The table lists the formation energy, density, shear modulus and Poisson's ratio of 7 crystals of space group C2. All values were calculated with LDA in the unnamed code.

| crystal | formation energy (eV/atom) | density (g/cm³) | shear modulus (GPa) | Poisson's ratio |
|---|---|---|---|---|
| Mg5CdTe6 | -0.7377 | 5.4 | 27 | 0.28 |
| LaScTaNbO8 | -3.4460 | 6.8 | 59 | 0.34 |
| LaScNb2O8 | -3.4023 | 5.8 | 58 | 0.34 |
| Mg2ZnCd2HgTe6 | -0.4823 | 5.7 | 15 | 0.35 |
| Zn2Cd4Te4SeS | -0.4360 | 5.9 | 18 | 0.35 |
| LaScTa2O8 | -3.4895 | 7.9 | 55 | 0.35 |
| In4SeS5 | -0.6309 | 5.3 | 24 | 0.37 |

As a tendency, the formation energy is lower in crystals whose shear modulus is higher. This does not hold for every pair. Compare LaScTaNbO8 with LaScTa2O8. The shear modulus is higher for LaScTaNbO8 (59 GPa) than for LaScTa2O8 (55 GPa). Still, the formation energy of LaScTaNbO8 is higher, at -3.4460 eV/atom against -3.4895 eV/atom. The shear modulus of LaScTaNbO8 is 59 GPa, the highest in the table. The shear modulus of Mg2ZnCd2HgTe6 is 15 GPa, the lowest.